The table lists the minimum optical phonon frequency, lattice parameter a, maximum zone-centre phonon frequency without LO shift and density of 8 crystals of space group R-3m that contain antimony, calculated with PBE+D3 in CP2K 2026.2.

```
crystal,min. optical phonon at Γ (cm⁻¹),a (Å),"max. phonon at Γ, no LO shift (cm⁻¹)",density (g/cm³)
Sb,103.1,4.37,146.63,6.4
Sb2Te3,50.8,4.36,162.31,6.3
Sb2TeSe2,56.4,4.18,188.48,6.1
Sb2Se3,54.1,4.09,205.54,5.8
LiSbTe2,20.4,4.33,212.19,5.7
LiSbSe2,50.4,4.05,253.38,5.2
Sb2S3,57.5,3.93,286.21,4.6
LiSbS2,47.1,3.89,294.23,3.9
```

A larger lattice parameter a tends to go with a higher density in this table. LiSbTe2 departs from this tendency: its lattice parameter a is larger than that of Sb2TeSe2 (4.33 Å against 4.18 Å), yet its density is lower (5.7 g/cm³ against 6.1 g/cm³). With only one element exchanged down its group, the lattice parameter a grows step by step: Sb2S3 3.93 Å, Sb2Se3 4.09 Å, Sb2Te3 4.36 Å. For the 3 crystals that contain tellurium, the mean lattice parameter a comes to 4.29 Å. The remaining crystals average 4.07 Å. The largest lattice parameter a belongs to Sb (4.37 Å), the smallest to LiSbS2 (3.89 Å).